**Calculated distance to the site's neighbours, change in volume per atom and maximum gap near the Fermi level for point defects in crystals that contain selenium**

We ran PBEsol calculations in VASP for 17 point defects in crystals that contain selenium. The table shows the resulting distance to the site's neighbours, change in volume per atom and maximum gap near the Fermi level.

| crystal | crystal structure | defect | mean distance to neighbours (Å) | change in volume (%) | max. gap near the Fermi level (eV) |
|---|---|---|---|---|---|
| ZnSe | wurtzite | S-doped, cell of 36 atoms | 2.35 | -0.844 | 1.30 |
| MgSe | wurtzite | Cl-doped, cell of 36 atoms | 2.64 | 0.865 | 2.37 |
| Mg2Zn4Se3S3 | P3m1 | Cu-doped, cell of 36 atoms | 2.33 | -0.705 | 1.43 |
| Zn4SeS3 | Pm | 12.5% In | 2.60 | 5.663 | 1.12 |
| Zn6Te5Se | P31m | 16.7% In | 2.89 | 5.989 | 0.61 |
| NaInSe2 | R-3m | Si-doped, cell of 28 atoms | 2.57 | -1.825 | 0.81 |
| BeCd2HgSe4 | Pmm2 | P-doped, cell of 32 atoms | 2.34 | -1.127 | 0.43 |
| Zn8Se3S5 | P3m1 | 20% P | 2.35 | 0.111 | 0.52 |
| CuSeCN | R3m | P-doped, cell of 32 atoms | 1.73 | -2.034 | 1.69 |
| Zn2SeS | P3m1 | 8.33% P | 2.30 | 0.009 | 1.35 |
| Cd4TeSe3 | Cm | S-doped, cell of 32 atoms | 2.57 | -0.769 | 0.30 |
| CdSe | zinc blende | S-doped, cell of 32 atoms | 2.54 | -0.806 | 0.50 |
| TaCu2AgSe4 | P-42m | Sn-doped, cell of 32 atoms | 2.58 | 0.035 | 1.19 |
| Be2GaCuSe4 | I-42m | Ag-doped, cell of 32 atoms | 2.52 | 1.624 | 1.56 |
| GeSnTeSe | R3m | 14.3% I | 3.18 | 3.703 | 0.30 |
| Cd2TeSe | R3m | 25% P | 2.50 | -4.474 | 0.23 |
| Se | P3_221 | P-doped, +1.6% biaxial strain in the (0001) plane, cell of 27 atoms | 2.36 | -0.964 | 0.26 |

Change in volume per atom and maximum gap near the Fermi level seem unrelated in this set of crystals. Neither follows the other in a clear way. The maximum gap near the Fermi level is largest for Cl-doped MgSe (2.37 eV) and smallest for Cd2TeSe with 25% P (0.23 eV).